The table lists minimum direct gaps for 10 crystals that contain selenium, calculated with TPSS in VASP. All structures were relaxed with PBE+D3(BJ) before these calculations. Mean atomic masses come from the chemical formulas, not from the calculations.

\begin{tabular}{lrr}
\hline
crystal & mean atomic mass (u) & minimum direct gap (eV) \\
\hline
SiSeS (P3m1) & 46 & 1.552 \\
MoSeS (P-6m2) & 69 & 0.910 \\
SnSeS (C2/m) & 77 & 1.085 \\
Mo2Se3S (P3m1) & 77 & 1.227 \\
WMoSe2S2 (P3m1) & 84 & 1.450 \\
Sn2Se3S (P3m1) & 84 & 0.984 \\
MoSe2 (P6\_3/mmc) & 85 & 1.465 \\
Hf2Se3S (P3m1) & 104 & 1.302 \\
WSe2 (P6\_3/mmc) & 114 & 1.583 \\
BiSbTeSe2 (R-3m) & 123 & 0.382 \\
\hline
\end{tabular}

Knowing the minimum direct gap of a crystal here says little about its mean atomic mass. The minimum direct gap ranges from 0.382 eV for BiSbTeSe2 to 1.583 eV for WSe2. With almost equal minimum direct gaps (1.552 eV and 1.583 eV), SiSeS and WSe2 still differ clearly in mean atomic mass: 46 u against 114 u.